Band gaps of crystals that contain germanium

Table of band gaps, calculated with HSE06 in VASP, covering 6 crystals that contain germanium. All crystal structures had first been relaxed with rVV10. The mean atomic mass needs no calculation beyond the formula.

```
crystal      structure  band gap (eV)  mean atomic mass (u)
Ge2SeS          P2_1/m           1.75                    64
GeTe         rock salt           0.74                   100
ScGeSnSbS5        P3m1           0.92                    58
Sc2Ge2Se2S3       P3m1           1.41                    54
Ge4TeSeS2           Pm           1.22                    70
Ge2TeS          P2_1/m           0.56                    76
```

Range of band gap: from 0.56 eV for Ge2TeS up to 1.75 eV for Ge2SeS. The band gap broadly runs against the mean atomic mass: a higher mean atomic mass usually comes with a smaller band gap. Against the trend, Ge2SeS has a band gap of 1.75 eV, larger than the 0.92 eV of ScGeSnSbS5, even though its mean atomic mass of 64 u is higher than the 58 u of ScGeSnSbS5.